**Computed values for crystals that contain germanium: density of states near the Fermi level and volume per atom**

Below, 10 crystals that contain germanium are compared by their density of states near the Fermi level and volume per atom, each calculated with vdW-DF3-opt2 as implemented in Quantum ESPRESSO 7.5.

```json
[
  {"crystal": "Ti3NbGe2 (I4mm)", "DOS within 0.2 eV of the Fermi level (states/eV per atom)": 0.8, "volume per atom (Å³)": 16.05},
  {"crystal": "Si7Ge (R-3m)", "DOS within 0.2 eV of the Fermi level (states/eV per atom)": 0.5, "volume per atom (Å³)": 22.23},
  {"crystal": "CuGeAsTe (R3m)", "DOS within 0.2 eV of the Fermi level (states/eV per atom)": 0.3, "volume per atom (Å³)": 24.98},
  {"crystal": "CoGe2 (I4/mmm)", "DOS within 0.2 eV of the Fermi level (states/eV per atom)": 0.6, "volume per atom (Å³)": 13.82},
  {"crystal": "CuGeAsSe (R3m)", "DOS within 0.2 eV of the Fermi level (states/eV per atom)": 0.2, "volume per atom (Å³)": 22.03},
  {"crystal": "CoGe2 (I4/mcm)", "DOS within 0.2 eV of the Fermi level (states/eV per atom)": 0.4, "volume per atom (Å³)": 13.57},
  {"crystal": "TiNb2GeC4 (P3m1)", "DOS within 0.2 eV of the Fermi level (states/eV per atom)": 0.5, "volume per atom (Å³)": 13.36},
  {"crystal": "Ti3TaGe2 (I4mm)", "DOS within 0.2 eV of the Fermi level (states/eV per atom)": 0.7, "volume per atom (Å³)": 15.98},
  {"crystal": "HfTi3Ge2 (I4mm)", "DOS within 0.2 eV of the Fermi level (states/eV per atom)": 0.9, "volume per atom (Å³)": 16.72},
  {"crystal": "ZrTi3Ge2 (I4mm)", "DOS within 0.2 eV of the Fermi level (states/eV per atom)": 1.0, "volume per atom (Å³)": 16.91}
]
```

Among these crystals, ZrTi3Ge2 has the highest density of states near the Fermi level at 1.0 states/eV per atom, while CuGeAsSe has the lowest at 0.2 states/eV per atom. Knowing the volume per atom of a crystal here tells us little about its density of states near the Fermi level. On average, the density of states near the Fermi level comes to 0.8 states/eV per atom for the 5 crystals that contain titanium and to 0.4 states/eV per atom for the others. These calculations cannot show whether all of the crystals here can be made, and a few of them exist only on paper so far.